# Volume per atom, formation energy and density in a set of crystals that contain molybdenum

This brief collects calculated values of volume per atom, formation energy and density for 8 crystals that contain molybdenum. All calculations were done with PBEsol+SOC in VASP.

```
crystal	structure	volume per atom (Å³)	formation energy (eV/atom)	density (g/cm³)
TaMo3	Fm-3m	15.8	-0.12	12.319
HfMoN2	P-3m1	10.7	-1.06	11.773
NbMo3	Fm-3m	15.9	-0.08	9.972
VMo3	Fm-3m	14.7	-0.10	9.569
TiMo3	Fm-3m	15.2	-0.12	9.165
VMo	CsCl type	14.0	-0.12	8.705
ZrMoN2	P-3m1	10.9	-1.05	8.230
TiMoN2	P-3m1	9.6	-1.20	7.421
```

The formation energy ranges from −1.20 eV/atom for TiMoN2 to −0.08 eV/atom for NbMo3. In most cases, a crystal whose volume per atom is larger also has a higher formation energy. Compare TaMo3 with VMo3: the volume per atom is 15.8 Å³ for TaMo3 and 14.7 Å³ for VMo3, so TaMo3 has the larger volume per atom. Its formation energy, however, is lower, −0.12 eV/atom against −0.10 eV/atom.